For 7 crystals that contain magnesium, I ran PET-OMAD-S calculations in UPET and collected the volume per atom and elastic constant C44 in the table below. The mean atomic mass is not a calculated result. It follows directly from the chemical formula.

```
crystal             volume per atom (Å³)  C44 (GPa)  mean atomic mass (u)
NaMgBi (P4/nmm)                     28.6      10.85                    85
MgAg2SnSe4 (I-42m)                  26.7      21.22                    84
Mg2PbSe2S (P-3m1)                   21.9      42.33                    74
Rb2Mg5Sn3 (I4/mmm)                  29.6      12.56                    65
NaMgSb (P4/nmm)                     27.0      12.35                    56
MgSnN2 (P3m1)                       14.0      49.82                    43
NaMgAs (P4/nmm)                     22.8      13.66                    41
```

NaMgBi sits at the low end with an elastic constant C44 of 10.85 GPa, and MgSnN2 at the high end with 49.82 GPa. The elastic constant C44 and the volume per atom tend to move in opposite directions in this table. An exception to this is MgAg2SnSe4 compared with NaMgAs. Its elastic constant C44 is higher (21.22 GPa against 13.66 GPa), and still its volume per atom (26.7 Å³) is larger than that of NaMgAs (22.8 Å³). The elastic constant C44 falls steadily down the group in NaMgAs 13.66 GPa, NaMgSb 12.35 GPa, NaMgBi 10.85 GPa.